Table of volume per atom and band gap for crystals of space group P2_1

This table holds 8 crystals of space group P2_1. Its columns give the volume per atom and band gap. All values came from PBE calculations in Quantum ESPRESSO.

```
crystal    volume per atom (Å³)  band gap (eV)
KBiP2Se6                 29.157            1.8
RbBiP2Se6                30.532            1.9
Co3NiSi4                 10.978            0.0
Hf2S3O                   19.197            1.4
FeCoSi2                  11.005            0.0
NaBiP2Se6                26.822            1.7
CsBiP2Se6                32.070            1.9
MnCrSi2                  11.920            0.0
```

Among the crystals that contain silicon, 3 in all, the band gap averaged 0.0 eV. The remaining crystals averaged 1.7 eV. Band gap and volume per atom tended to rise together. A larger band gap usually came with a larger volume per atom.

With PBE, calculated band gaps usually come out below measured values. These were calculated crystals. The calculations did not show that all can be made, and some exist only on paper.